Films that contain silicon: minimum direct gap, electron affinity and ionisation energy

For 15 films that contain silicon, I computed the minimum direct gap, electron affinity and ionisation energy with SIESTA at the LDA level, and the results are collected in the following table. Before these calculations, I relaxed the crystal structures with PBE.

```
crystal,crystal structure,film,minimum direct gap (eV),electron affinity (eV),ionisation energy (eV)
HfSiO4(110),I4_1/amd,7.0 Å,4.0,4.10,8.09
Si3C(11-20),R3m,3.4 Å,1.0,4.30,5.05
Si2GeSn(11-20),R3m,"8.2 Å, H-capped",1.1,3.53,4.65
Si3Ge(010),Imm2,"12.9 Å, H-capped",0.7,4.04,4.55
SiC(110),zinc blende,"12.4 Å, H-capped",1.8,3.43,5.19
Si2Ge2SnC(010),Cm,3.7 Å,0.9,4.23,4.94
SiGe5(11-20),P3m1,"8.1 Å, H-capped",1.3,3.59,4.60
CdSiO3(100),C2/m,13.5 Å,2.0,5.42,7.41
SiO2(0001),P3_221,7.4 Å,3.6,5.14,8.72
Si3GeC2(100),C2,10.2 Å,0.2,4.78,4.97
Si2Sn(100),I-4m2,"6.2 Å, H-capped",0.9,3.75,4.69
ZrSiO4(001),I4_1/a,10.6 Å,4.0,3.79,7.65
Sc2Si2O7(110),C2/m,10.2 Å,4.0,3.47,7.39
SiGe2Sn(11-20),R3m,"6.3 Å, H-capped",1.5,3.65,4.82
Ge2SiN4(010),P2_1/m,6.1 Å,1.3,5.03,6.29
```

Although the ionisation energy is almost equal for CdSiO3(100) (7.41 eV) and Sc2Si2O7(110) (7.39 eV), the minimum direct gap is 2.0 eV for CdSiO3(100) and 4.0 eV for Sc2Si2O7(110). A higher ionisation energy usually goes together with a larger minimum direct gap in this table. Compared with SiGe5(11-20), Si3GeC2(100) has a higher ionisation energy, 4.97 eV against 4.60 eV. Its minimum direct gap, however, is smaller: 0.2 eV for Si3GeC2(100) and 1.3 eV for SiGe5(11-20). Of the crystals in the table, 5 contain oxygen. Their mean minimum direct gap is 3.5 eV, compared with 1.1 eV for the remaining ones.